# Crystals of space group I-4 compared by mean nearest-neighbour distance, bulk modulus and longitudinal speed of sound

Below are PET-OMAD-S values of mean nearest-neighbour distance, bulk modulus and longitudinal speed of sound for 21 crystals of space group I-4, obtained with UPET 0.3.1. Whether every one of these crystals can be made is not shown by these calculations. Some exist only on paper.

```
crystal     mean nearest-neighbour distance (Å)  bulk modulus (GPa)  longitudinal speed of sound (km/s)
Li2AlGaTe4                                 2.65               28.45                                3.12
ZnIn2Se4                                   2.50               33.00                                3.22
In2CdS4                                    2.48               29.54                                3.43
In2CuAgSe4                                 2.48               55.99                                3.64
GaAgSnS4                                   2.34               33.69                                3.64
AlInCu2Te4                                 2.60               51.71                                3.72
AlGaCu2Te4                                 2.58               54.41                                3.84
AlGaHgS4                                   2.31               39.82                                3.94
MgCu2GeSe4                                 2.41               61.70                                4.28
CaMo2PbO8                                  1.90               73.10                                4.46
Mg2SiSnAs4                                 2.46               54.38                                4.56
SiGeO4                                     1.65               26.27                                4.61
Li2CuPS4                                   2.18               46.85                                5.13
ZnCuAgSiS4                                 2.23               80.21                                5.21
Al2CuAgS4                                  2.30               79.91                                5.44
Mg2VGaP4                                   2.34               67.57                                5.70
Ag2AsPN4                                   1.85              162.10                                5.98
LaYV2O8                                    1.84              129.70                                6.18
Be2GeSnP4                                  2.23               79.66                                6.24
GaInB2N4                                   1.71              243.95                                8.43
BNO4                                       1.39              122.68                                9.32
```

A larger mean nearest-neighbour distance tends to go with a lower longitudinal speed of sound. Compared with SiGeO4, Be2GeSnP4 has a larger mean nearest-neighbour distance, 2.23 Å against 1.65 Å, but a higher longitudinal speed of sound, 6.24 km/s against 4.61 km/s. A mean longitudinal speed of sound of 7.91 km/s holds for the 3 crystals that contain nitrogen, compared with 4.46 km/s for the others. BNO4 has the highest longitudinal speed of sound (9.32 km/s), Li2AlGaTe4 the lowest (3.12 km/s).